# Calculated ionisation energy, minimum direct gap, electron affinity and mean nearest-neighbour distance of sheets that contain iodine

The table below gives the ionisation energy, minimum direct gap, electron affinity and mean nearest-neighbour distance of 9 sheets that contain iodine, calculated with LDA in CP2K 2026.2.

| crystal | form | ionisation energy (eV) | minimum direct gap (eV) | electron affinity (eV) | mean nearest-neighbour distance (Å) |
|---|---|---|---|---|---|
| LaIO | 2 layers | 6.727 | 3.6 | 3.08 | 2.7216 |
| YBiI6 | single layer | 6.615 | 3.0 | 3.64 | 2.9852 |
| ZrI2 | single layer | 4.241 | 0.5 | 3.82 | 2.8954 |
| CdI2 | 2 layers | 6.381 | 2.4 | 4.13 | 2.9630 |
| BiSbI6 | single layer | 6.390 | 2.4 | 4.15 | 3.0151 |
| SbI3 | single layer | 6.298 | 2.3 | 4.16 | 3.0074 |
| Bi2PICl2 | single layer | 5.241 | 1.2 | 4.18 | 2.7214 |
| BiI3 | 2 layers | 6.469 | 2.3 | 4.18 | 3.0600 |
| InI3 | single layer | 6.379 | 1.8 | 4.71 | 2.8994 |

Of the crystals listed, LaIO has the largest minimum direct gap (3.6 eV) and ZrI2 the smallest minimum direct gap (0.5 eV). Where the ionisation energy is higher, the minimum direct gap is generally larger too. One departure from the tendency involves BiI3 and CdI2. Although BiI3 has the higher ionisation energy of the two, at 6.469 eV against 6.381 eV, its minimum direct gap of 2.3 eV is smaller than the 2.4 eV of CdI2.